Calculated volume per atom, elastic constant C12 and elastic constant C11 of crystals of three elements

We calculated the volume per atom, elastic constant C12 and elastic constant C11 of 11 crystals of three elements with r2SCAN, using the unnamed plane-wave code. The results are given in the table.

```
crystal,structure,volume per atom (Å³),C12 (GPa),C11 (GPa)
LiNbBr3,P6_3/mmc,32.962,30.80,35
RbKBr2,P4/mmm,33.301,6.10,41
MgCdTe2,P-4m2,34.502,22.43,61
Li2HCl,R-3m,13.153,26.28,67
CdHg2Se3,P3m1,29.324,41.49,74
TiGa2Ag,P-6m2,16.354,65.88,168
AlGaCo2,Heusler,11.362,155.79,293
Mo2BAs,P-6m2,13.523,134.91,339
AgRh2Ru,P3m1,14.536,156.44,378
B2PN,P-4m2,8.714,36.37,524
HfTa3C4,Pm-3m,11.391,116.13,718
```

Crystals with a larger volume per atom mostly have a lower elastic constant C11. An exception is MgCdTe2. Its volume per atom is larger than that of LiNbBr3 (34.502 Å³ against 32.962 Å³), but its elastic constant C11 is higher: 61 GPa against 35 GPa.

TiGa2Ag and Li2HCl likewise depart from the trend. Of the two, TiGa2Ag has the larger volume per atom (16.354 Å³ and 13.153 Å³). The elastic constant C11 of TiGa2Ag (168 GPa) is nonetheless higher than that of Li2HCl (67 GPa). MgCdTe2 has the largest volume per atom, at 34.502 Å³, and B2PN the smallest, at 8.714 Å³.